**Computed lattice parameter b, mean nearest-neighbour distance and lattice parameter c for a set of crystals of space group Pnnm**

Using SIESTA 5.4.2 at the vdW-DF-C09 level, we have calculated the lattice parameter b, mean nearest-neighbour distance and lattice parameter c of 7 crystals of space group Pnnm. The results are collected in the table below.

| crystal | b (Å) | mean nearest-neighbour distance (Å) | c (Å) |
|---|---|---|---|
| CrSb2 | 6.8175 | 2.6760 | 3.182 |
| RuSb2 | 6.7279 | 2.6405 | 3.207 |
| FeSb2 | 6.4792 | 2.5421 | 3.150 |
| CaCl2 | 6.4514 | 2.7206 | 4.116 |
| CoSb2 | 6.3750 | 2.5307 | 3.358 |
| NiSb2 | 6.3198 | 2.5318 | 3.843 |
| MgCl2 | 6.0801 | 2.4985 | 3.712 |

The lattice parameter b is largest for CrSb2, at 6.8175 Å, and smallest for MgCl2, at 6.0801 Å. On the whole, the data show a positive tendency, with a larger mean nearest-neighbour distance mostly found alongside a larger lattice parameter b. Comparing RuSb2 with CaCl2 illustrates a departure from the trend. With a lattice parameter b of 6.7279 Å against 6.4514 Å, RuSb2 might be expected to follow the pattern, yet its mean nearest-neighbour distance of 2.6405 Å is smaller than the 2.7206 Å found for CaCl2.